# Computed band gap, net spin moment per atom and mean nearest-neighbour distance of selected crystals of space group Fm-3m

Listed here are 6 crystals of space group Fm-3m with their band gap, net spin moment per atom and mean nearest-neighbour distance. The values were calculated with r2SCAN, using GPAW.

```
crystal	band gap (eV)	net moment per atom (μB)	mean nearest-neighbour distance (Å)
Cd6Mo	0.00	0.03	2.979
Rb2NaCoF6	0.00	0.40	2.172
Mn3Si	0.00	0.75	2.420
In2Co6CN	0.00	0.70	2.077
Ba2MnMoO6	0.24	0.50	2.146
Li6MnCl8	3.47	0.33	2.552
```

There is a general tendency for the mean nearest-neighbour distance to be smaller in crystals with a larger net spin moment per atom. One exception is Mn3Si: its net spin moment per atom of 0.75 μB is larger than the 0.50 μB of Ba2MnMoO6, but its mean nearest-neighbour distance, 2.420 Å, is larger than that of Ba2MnMoO6, 2.146 Å. The mean nearest-neighbour distance ranges from 2.077 Å for In2Co6CN to 2.979 Å for Cd6Mo.